## Exercise on phosphorus-doped crystals: change in volume per atom and maximum atomic spin moment

For this exercise we calculated the change in volume per atom and maximum atomic spin moment of 20 phosphorus-doped crystals with r2SCAN, using the unnamed code, and collected the results in the table.

\begin{tabular}{lrrrr}
\hline
crystal & crystal structure & defect & change in volume (\%) & max. spin moment of an atom (μB) \\
\hline
ZnCr2O4 & I4\_1/amd & P-doped, cell of 28 atoms & 3.8 & 2.450 \\
Y2O3 & P-3m1 & P-doped, cell of 45 atoms & 3.1 & 0.559 \\
In2O3 & R-3c & P-doped, cell of 30 atoms & 5.1 & 0.525 \\
Ba2LaTaO6 & R-3 & P-doped, cell of 30 atoms & 3.9 & 0.523 \\
BaZrO3 & cubic perovskite & P-doped, cell of 40 atoms & 3.0 & 0.468 \\
MgTi2O5 & Cmcm & P-doped, cell of 48 atoms & 3.1 & 0.456 \\
Ca2Ta2O7 & Fd-3m & P-doped, cell of 44 atoms & 3.1 & 0.455 \\
Mg2CdSe3 & Cc & P-doped, cell of 36 atoms & -0.3 & 0.453 \\
KYS2 & R-3m & P-doped, cell of 52 atoms & 0.4 & 0.448 \\
Al4Bi2O9 & Pbam & P-doped, cell of 30 atoms & 4.4 & 0.444 \\
CaTiO3 & Pnma & P-doped, cell of 40 atoms & 5.1 & 0.430 \\
HfSn3S8 & R-3m & P-doped, cell of 48 atoms & 0.6 & 0.394 \\
CaMoO4 & I4\_1/a & P-doped, cell of 24 atoms & 7.3 & 0.385 \\
ZnGeO3 & R3c & P-doped, cell of 40 atoms & 4.5 & 0.376 \\
MgS & rock salt & P-doped, cell of 54 atoms & 0.4 & 0.355 \\
SiO2 & rutile & P-doped, +1\% biaxial strain in the (001) plane, cell of 24 atoms & 3.9 & 0.310 \\
KAuS & Cmcm & P-doped, cell of 24 atoms & 0.6 & 0.297 \\
MgBe4Se4S & Imm2 & P-doped, cell of 50 atoms & 0.3 & 0.268 \\
AlAgO2 & Pna2\_1 & P-doped, cell of 32 atoms & 3.6 & 0.255 \\
TaGaO4 & P2/c & P-doped, cell of 24 atoms & 5.9 & 0.144 \\
\hline
\end{tabular}

Of the crystals in the table, P-doped CaMoO4 has the largest change in volume per atom, 7.3 %, and P-doped Mg2CdSe3 has the smallest, -0.3 %. Sorting the crystals by change in volume per atom does not bring any order into the maximum atomic spin moment.